This page gives calculated surface energy and mean nearest-neighbour distance for 6 films with (001) faces. The calculations were done in SIESTA at the vdW-DF-cx level.

\begin{tabular}{lrrrr}
\hline
crystal & crystal structure & film & surface energy (J/m²) & mean nearest-neighbour distance (Å) \\
\hline
AlAu2(001) & I4/mmm & 4.4 Å & 1.626 & 2.763 \\
LuBi(001) & rock salt & 15.3 Å & 0.744 & 3.034 \\
Pd(001) & fcc & 11.7 Å & 2.106 & 2.735 \\
CdSb(001) & Pbca & 12.7 Å & 0.425 & 2.811 \\
ZnO(001) & rock salt & 6.4 Å & 1.197 & 2.120 \\
NaCl(001) & rock salt & 8.4 Å & 0.298 & 2.815 \\
\hline
\end{tabular}

There is a rough trend that the mean nearest-neighbour distance is smaller where the surface energy is higher. AlAu2(001) and ZnO(001) go the other way. Although the surface energy of AlAu2(001) (1.626 J/m²) is higher than that of ZnO(001) (1.197 J/m²), the mean nearest-neighbour distance of AlAu2(001) (2.763 Å) is larger than that of ZnO(001) (2.120 Å). The largest mean nearest-neighbour distance in the table belongs to LuBi(001) (3.034 Å), the smallest mean nearest-neighbour distance to ZnO(001) (2.120 Å).